Below you'll find 13 crystals of space group P4_2/mmc with their densities. These are calculated values. The method was PBE, run in VASP 6.6.1. The mean atomic mass column comes straight from the formula, not from any calculation.

| crystal | density (g/cm³) | mean atomic mass (u) |
|---|---|---|
| Si2Se | 2.3 | 45.05 |
| TeO | 6.2 | 71.80 |
| ZnSn2N2 | 4.6 | 66.16 |
| MgBeI4 | 3.9 | 90.15 |
| YGaS | 4.7 | 63.56 |
| NaPS | 2.4 | 28.67 |
| BF | 3.1 | 14.90 |
| Al2Si | 2.3 | 27.35 |
| PtS | 9.9 | 113.57 |
| MgSnN | 4.6 | 52.34 |
| Zr2BiN2 | 7.7 | 83.89 |
| Si2Br | 2.3 | 45.36 |
| PtS2 | 6.4 | 86.40 |

3 crystals in the table contain silicon. Their mean density is 2.3 g/cm³, against 5.3 g/cm³ for the others. Crystals with a higher mean atomic mass mostly have a higher density as well. It is a tendency, not a strict rule. Si2Se and BF go against this. Si2Se has the higher mean atomic mass, 45.05 u against 14.90 u. Yet its density is lower, 2.3 g/cm³ against 3.1 g/cm³. The lower density of Si2Se comes from how much room its atoms take. Its volume per atom is 32.76 Å³, compared with 7.99 Å³ for BF. This holds even though its atoms are heavier. Density is mean atomic mass divided by volume per atom, and here the volume ratio is larger than the mass ratio.